Results for films that contain arsenic: electron affinity, ionisation energy and minimum direct gap

The electron affinity, ionisation energy and minimum direct gap shown here for 12 films that contain arsenic come from HSE06@PBE calculations run in GPAW 26.7.0. Structures used here come from an earlier relaxation with PBEsol.

\begin{tabular}{lrrrrr}
\hline
crystal & crystal structure & film & electron affinity (eV) & ionisation energy (eV) & minimum direct gap (eV) \\
\hline
Al3SbAs2(11-20) & P3m1 & 6.2 Å & 4.8 & 5.48 & 0.703 \\
AlGa2As3(010) & Cm & 6.0 Å & 4.6 & 5.42 & 1.114 \\
AlIn2As3(100) & I-4m2 & 6.3 Å & 4.5 & 5.33 & 1.358 \\
Al5AsP4(100) & I-4 & 17.4 Å & 4.4 & 5.57 & 1.695 \\
Ga4Sb2AsP(010) & Cm & 8.3 Å & 3.8 & 5.12 & 1.838 \\
GaAlAs2(11-20) & P3m1 & 16.0 Å & 3.8 & 5.47 & 1.877 \\
Ga5InAs6(10-10) & P31m & 6.1 Å & 4.2 & 5.73 & 2.038 \\
Al2AsP(11-20) & R3m & 17.8 Å & 4.2 & 5.88 & 2.143 \\
AlInAsP(11-20) & R3m & 8.1 Å & 3.8 & 5.67 & 2.211 \\
Al3Ga2AsP4(010) & Cm & 7.8 Å & 4.0 & 5.96 & 2.245 \\
K2Be2AsP(11-20) & P-6m2 & 7.6 Å & 1.8 & 4.14 & 2.308 \\
Ga3AsP2(110) & Cmc2\_1 & 3.8 Å & 3.3 & 6.15 & 2.932 \\
\hline
\end{tabular}

The largest minimum direct gap in the table belongs to Ga3AsP2(110) (2.932 eV), the smallest to Al3SbAs2(11-20) (0.703 eV). The table shows a tendency for a larger minimum direct gap to go along with a smaller electron affinity. Al2AsP(11-20) and Ga4Sb2AsP(010) go against this tendency. The minimum direct gap of Al2AsP(11-20) is larger (2.143 eV against 1.838 eV), but its electron affinity is larger (4.2 eV against 3.8 eV).